This page collects change in volume per atom and distance to the site's neighbours for 9 point defects in crystals that contain silicon. All values come from PBEsol calculations in GPAW 26.7.0.

```
crystal      crystal structure                                                                defect  change in volume (%)  mean distance to neighbours (Å)
Si3Ge                      R3m                                             C-doped, cell of 48 atoms                -2.788                             2.00
Si2Ge3Sn                    Cm                                                               16.7% P                -1.509                             2.42
SiGe                        Cc                                                               16.7% P                -0.509                             2.38
Ti3Co3SiGe2                P-6                                                              16.7% As                -0.168                             2.52
SiGe3                   P6_3mc  As-doped, −1.6% biaxial strain in the (0001) plane, cell of 32 atoms                 0.161                             2.45
Si6Ge5C                   P3m1                                             V-doped, cell of 36 atoms                 0.232                             2.40
Si5Ge2                     R3m                                            Al-doped, cell of 42 atoms                 0.508                             2.44
SiGe2Sn                   P3m1                                                              12.5% Bi                 0.931                             2.72
Ti7Nb3Si6                P-62m                                                              14.3% Ta                 1.016                             2.62
```

SiGe2Sn with 12.5% Bi shows the largest distance to the site's neighbours in the table, at 2.72 Å, while C-doped Si3Ge has the smallest, at 2.00 Å. In most cases, a larger change in volume per atom goes together with a larger distance to the site's neighbours. One departure is seen for V-doped Si6Ge5C, whose change in volume per atom of 0.232 % is larger than the -0.168 % of Ti3Co3SiGe2 with 16.7% As, while its distance to the site's neighbours of 2.40 Å is smaller than the 2.52 Å of Ti3Co3SiGe2 with 16.7% As.